## Volume per atom, Young's modulus and bulk modulus of crystals that contain magnesium

The table lists volume per atom, Young's modulus and bulk modulus for 12 crystals that contain magnesium, all calculated with PET-MAD-S 1.6 in UPET 0.3.1.

| crystal | volume per atom (Å³) | Young's modulus (GPa) | bulk modulus (GPa) |
|---|---|---|---|
| BaSrMg2 (Cm) | 39.5 | 22 | 17.2 |
| Mg2HgTe2S (P3m1) | 30.6 | 40 | 41.6 |
| MgHgSe2 (P-4m2) | 28.0 | 42 | 46.4 |
| Rb2Mg2SbP (P4mm) | 30.2 | 44 | 25.0 |
| Mg4TeSe2S (I-42m) | 27.0 | 47 | 46.6 |
| Mg4CdS5 (R3m) | 23.2 | 52 | 58.3 |
| Mg2Zn3Te4S (Cm) | 28.3 | 52 | 45.4 |
| MgS (zinc blende) | 22.7 | 55 | 57.9 |
| Li2MgGe2Sn (R3m) | 21.1 | 72 | 42.8 |
| MgAl2As2 (R-3m) | 21.5 | 88 | 65.9 |
| Mg4SiGe (P4/mmm) | 21.3 | 112 | 57.8 |
| Mg4Sb2O9 (P-3c1) | 10.8 | 232 | 153.1 |

The volume per atom and the Young's modulus tend to move in opposite directions: a crystal whose volume per atom is larger usually has a lower Young's modulus. Against the trend, the Young's modulus of Mg2Zn3Te4S (52 GPa) is higher than that of Mg4TeSe2S (47 GPa), even though the volume per atom of Mg2Zn3Te4S is larger, 28.3 Å³ against 27.0 Å³. At the top of the range, BaSrMg2 reaches a volume per atom of 39.5 Å³. At the bottom stands Mg4Sb2O9 with 10.8 Å³.